# Calculated maximum gap near the Fermi level and maximum atomic spin moment: point defects in crystals that contain hafnium

This table covers 12 point defects in crystals that contain hafnium. For each crystal it gives maximum gap near the Fermi level and maximum atomic spin moment, as calculated with PBE0 in VASP 6.6.1. Before these calculations, all structures were relaxed with PBEsol.

| crystal | crystal structure | defect | max. gap near the Fermi level (eV) | max. spin moment of an atom (μB) |
|---|---|---|---|---|
| HfSiO4 | F-43m | Al-doped, cell of 24 atoms | 5.927 | 0.16 |
| ZrHfO4 | P-4m2 | Ta-doped, cell of 24 atoms | 4.240 | 0.72 |
| Hf3TiO8 | I-42m | Ta-doped, cell of 24 atoms | 3.860 | 0.45 |
| Sr2HfTiO6 | I4/m | 16.7% N | 1.962 | 0.57 |
| Zr3HfO8 | I-42m | Ta-doped, cell of 24 atoms | 4.154 | 0.73 |
| Hf2GeO6 | C222 | Al-doped, cell of 36 atoms | 4.907 | 0.20 |
| HfO2 | P2_1/c | 6.25% N | 3.182 | 0.50 |
| HfTiO4 | Pmc2_1 | Sc-doped, cell of 24 atoms | 3.852 | 0.46 |
| ZrHf3O8 | Pmm2 | Ta-doped, cell of 24 atoms | 4.137 | 0.74 |
| ZrHf2TiO8 | P-42m | Li interstitial, cell of 25 atoms | 3.647 | 0.47 |
| Ba3Hf2SnO9 | P4/mmm | 11.1% N | 2.553 | 0.61 |
| HfTi3O8 | P2/m | Ti vacancy (site 1 of 2), cell of 23 atoms | 2.414 | 0.62 |

At 0.74 μB, Ta-doped ZrHf3O8 has the largest maximum atomic spin moment in the table. At the other end stands Al-doped HfSiO4, with 0.16 μB. Sorting the table by the maximum atomic spin moment does not bring the maximum gaps near the Fermi level into any clear order. In the table, 4 crystals contain zirconium. Their mean maximum atomic spin moment is 0.67 μB, against 0.45 μB for the rest.